Table of band gaps for crystals of space group I-4

TASK calculations in VASP 6.6.1 give the band gaps shown below for 6 crystals of space group I-4. These calculations use structures relaxed with r2SCAN. Mean atomic masses come directly from the formulas, not from the calculations.

```
crystal	band gap (eV)	mean atomic mass (u)
Cd2GeSnAs4	0.447	89
MoSnS4	0.267	57
YScV2O8	3.207	30
YV2AlO8	2.809	29
Zn2GeSnAs4	0.951	78
MgCdSi2P4	2.236	40
```

Crystals whose mean atomic mass is higher tend to have a smaller band gap. Compared with MoSnS4, Cd2GeSnAs4 has a higher mean atomic mass (89 u, 57 u) and still a larger band gap (0.447 eV, 0.267 eV).